# Table: mean nearest-neighbour distance and density of crystals of space group P222_1

This table covers 6 crystals of space group P222_1. It shows mean nearest-neighbour distance and density. These were computed with r2SCAN, using VASP. Note on the mass column: it is taken from the formula, not from the calculations.

```
crystal     mean nearest-neighbour distance (Å)  density (g/cm³)  mean atomic mass (u)
Mg4HfTiO8                                  1.97              4.8                  32.3
Mg4HfTiS8                                  2.44              3.3                  41.4
TiSnS4                                     2.32              3.0                  49.1
Mg4HfTiSe8                                 2.57              4.7                  68.2
GaInAsP                                    2.46              5.0                  72.6
CdHgTeSe                                   2.72              6.7                 129.9
```

- Crystals with a larger mean nearest-neighbour distance mostly have a higher mean atomic mass as well.
- Mg4HfTiS8 and TiSnS4 are one exception. The mean nearest-neighbour distance of Mg4HfTiS8 is larger (2.44 Å against 2.32 Å). But its mean atomic mass is lower (41.4 u against 49.1 u).
- CdHgTeSe has the largest mean nearest-neighbour distance, at 2.72 Å. Mg4HfTiO8 has the smallest, at 1.97 Å.